The table below collects the calculated densities of states near the Fermi level of 10 crystals that contain tellurium, obtained with LDA in FLEUR. The structures used here had been relaxed beforehand with PBE+D3(BJ). Mean atomic masses are taken from the formula rather than from the calculations.

```
crystal,DOS within 0.2 eV of the Fermi level (states/eV per atom),mean atomic mass (u)
NbSnTe4 (P3m1),0.846,120.34
VInTe4 (P2/m),0.784,112.69
CuSbTe2 (P-4m2),0.187,110.13
SnTeSe (P-3m1),0.471,108.43
ZrWTeSe3 (P3m1),0.516,106.60
LiMo3Te6 (P-3m1),0.544,106.04
Ga2Te3 (R-3m),0.368,104.45
ReWTeS3 (P3m1),0.498,98.97
HfTeS2 (P2_1/m),0.082,92.55
VTeS (P-3m1),0.943,70.20
```

With 0.943 states/eV per atom, VTeS has the highest density of states near the Fermi level in the table, and HfTeS2 has the lowest, at 0.082 states/eV per atom. No clear connection between the density of states near the Fermi level and the mean atomic mass appears in these data.